### Crystals of two elements: mean nearest-neighbour distance and elastic constant C13

Calculations with PET-MAD-S 1.6+D3(BJ) in UPET provided the mean nearest-neighbour distance and elastic constant C13 of 9 crystals of two elements, which are summarized in the table below.

```
crystal  structure  mean nearest-neighbour distance (Å)  C13 (GPa)
TaN         I4_1md                                2.201      100.1
Sn3N4         P31c                                2.028       83.0
AlP           R-3m                                2.303       44.6
InP           R-3m                                2.377       32.0
InSb      wurtzite                                2.815       24.9
AuI       P4_2/ncm                                2.646       12.2
MgCl2         R-3m                                2.497        7.1
MgBr2         R-3m                                2.668        5.7
MgI2          R-3m                                2.913        5.2
```

Among these crystals, TaN has the highest elastic constant C13 (100.1 GPa), while MgI2 has the lowest (5.2 GPa). When the crystals are compared pairwise, the one with the larger mean nearest-neighbour distance mostly has the lower elastic constant C13. Against this trend, InSb has a larger mean nearest-neighbour distance than MgCl2 (2.815 Å versus 2.497 Å), and still the elastic constant C13 of InSb is higher: 24.9 GPa against 7.1 GPa. The mean elastic constant C13 is 49.5 GPa for the crystals outside the group of 3 that contain magnesium, and 6.0 GPa within that group. Each step down the group in the series MgCl2 7.1 GPa, MgBr2 5.7 GPa, MgI2 5.2 GPa brings a lower value of the elastic constant C13.